Here we consider 10 crystals of space group Pmm2 and report their Debye temperature, Poisson's ratio and volume per atom, which were calculated at the EAM level with LAMMPS.

```
crystal	elastic Debye temperature (K)	Poisson's ratio	volume per atom (Å³)
FeCo7	394.6	0.350	11.15
CoNiCu2	393.8	0.294	11.42
Fe2Co2Ni3Pd	360.7	0.340	11.74
Fe2CoNi4Pt	349.4	0.343	11.35
Fe3CoNi4Pd4	325.7	0.356	12.63
CoNiCuPd	320.7	0.352	12.35
Fe4Ni2PdPt	302.4	0.361	12.09
FeNiPdPt	290.3	0.361	12.96
Fe3NiPdPt	287.3	0.368	12.46
FeCoPt2	279.3	0.372	12.88
```

A larger volume per atom generally goes along with a lower Debye temperature in this set. An example of an exception is provided by Fe3CoNi4Pd4 and Fe4Ni2PdPt. The volume per atom is larger for Fe3CoNi4Pd4 (12.63 Å³) than for Fe4Ni2PdPt (12.09 Å³), but the Debye temperature is higher for Fe3CoNi4Pd4, at 325.7 K against 302.4 K. The mean volume per atom is 12.37 Å³ among the 6 crystals that contain palladium and 11.70 Å³ among the remaining ones. The volume per atom ranges from 11.15 Å³ for FeCo7 to 12.96 Å³ for FeNiPdPt.